How crystals of space group Imma that contain oxygen compare: band gap and effective hole mass

VASP 6.6.1 was used to compute the band gap and effective hole mass of 11 crystals of space group Imma that contain oxygen with PBEsol. The table collects the results. The mean atomic mass is bookkeeping. It follows from the formula of each crystal.

```
crystal,band gap (eV),mean atomic mass (u),hole mass (mₑ)
CaTa2SnO7,1.008,57.5,0.88
BaTi2SnO7,1.119,42.2,0.62
GaBiO3,1.230,65.3,1.17
TiHgO3,1.277,59.3,2.05
SnPbO3,1.624,74.8,1.55
MgTiO3,1.898,24.0,0.93
SrTiO3,1.908,36.7,1.48
BaZrTi2O7,2.465,39.7,0.69
MgAlInO4,2.633,32.9,1.41
ScZnAlO4,3.330,28.8,1.14
Be4SO3,3.849,14.5,0.80
```

As a rule, the band gap goes down as the mean atomic mass goes up. It is a tendency, not a law. The tendency does not hold for SnPbO3 and CaTa2SnO7. With 74.8 u against 57.5 u, SnPbO3 has the higher mean atomic mass, but with 1.624 eV against 1.008 eV, its band gap is larger. Likewise, compare TiHgO3 with BaTi2SnO7. The mean atomic mass is 59.3 u for TiHgO3 and 42.2 u for BaTi2SnO7. The band gap is 1.277 eV for TiHgO3 and 1.119 eV for BaTi2SnO7. Here the crystal with the higher mean atomic mass has the band gap that is larger. The band gap ranges from 1.008 eV for CaTa2SnO7 up to 3.849 eV for Be4SO3.